I calculated the outward shift of the neighbours and density of states near the Fermi level of 7 point defects in crystals that contain hafnium with PBE, using VASP, and put the results in the table below.

```
crystal    crystal structure                                               defect  mean outward shift of neighbours (Å)  DOS within 0.4 eV of the Fermi level (states/eV per atom)
ZrHfTiN3                P3m1                         Zr vacancy, cell of 23 atoms                                  0.06                                                       0.32
HfTaAlC                P-3m1                  Al-on-Ta antisite, cell of 32 atoms                                 −0.03                                                       0.34
HfWO5                     Pm            O vacancy (site 3 of 5), cell of 27 atoms                                  0.23                                                       0.17
HfTi3CN3              P4/mmm                  Ti-on-Hf antisite, cell of 32 atoms                                 −0.03                                                       0.39
Zr4HfN5                 R-3m           Zr vacancy (site 1 of 2), cell of 29 atoms                                  0.09                                                       0.28
Hf7TiC4N4               Pmm2  C vacancy (next to 4 Hf and 2 Ti), cell of 31 atoms                                  0.11                                                       0.26
ZrHf5N6                P-6m2           Hf vacancy (site 3 of 3), cell of 47 atoms                                  0.10                                                       0.25
```

The 3 crystals that contain carbon have a mean outward shift of the neighbours of 0.02 Å, the others one of 0.12 Å. The outward shift of the neighbours and the density of states near the Fermi level run against each other fairly well: a larger outward shift of the neighbours mostly means a lower density of states near the Fermi level, with some exceptions. I'd point to the C vacancy in Hf7TiC4N4 and the Hf vacancy in ZrHf5N6 as one exception. The outward shift of the neighbours is 0.11 Å for the C vacancy in Hf7TiC4N4 and 0.10 Å for the Hf vacancy in ZrHf5N6, while the density of states near the Fermi level is 0.26 states/eV per atom for the C vacancy in Hf7TiC4N4 and 0.25 states/eV per atom for the Hf vacancy in ZrHf5N6, so the density of states near the Fermi level of the C vacancy in Hf7TiC4N4 is higher despite its larger outward shift of the neighbours.